I calculated the mean nearest-neighbour distance and density of 8 crystals that contain phosphorus with PET-OMat-S in UPET 0.3.1. The results are in the table. Unlike the other columns, the mean atomic mass follows directly from the formula.

```
crystal          mean nearest-neighbour distance (Å)  mean atomic mass (u)  density (g/cm³)
NiAgP (Pnma)                                  2.4297                 65.85             7.77
AlSbAsP (P3m1)                                2.5161                 63.66             3.72
Ga2SbP3 (I-4m2)                               2.4508                 59.02             4.09
ZnPbSbP (Pmm2)                                2.5603                106.33             6.04
TlCuSn2P4 (I-4)                               2.4161                 78.66             5.33
B4PN3 (Cm)                                    1.6189                 14.53             3.31
BeGeAsP (Pm)                                  2.2624                 46.88             4.09
Mn2AsP (Pmc2_1)                               2.3026                 53.94             6.83
```

Of the crystals in the table, ZnPbSbP has the largest mean nearest-neighbour distance, 2.5603 Å, and B4PN3 the smallest mean nearest-neighbour distance, 1.6189 Å. Crystals with a higher mean atomic mass mostly have a larger mean nearest-neighbour distance as well, though not without exceptions. Compare TlCuSn2P4 with AlSbAsP: mean atomic mass 78.66 u against 63.66 u, mean nearest-neighbour distance 2.4161 Å against 2.5161 Å. The mean atomic mass of TlCuSn2P4 is higher, and still its mean nearest-neighbour distance is smaller. These results say nothing about whether every crystal here can be made, and some exist only on paper.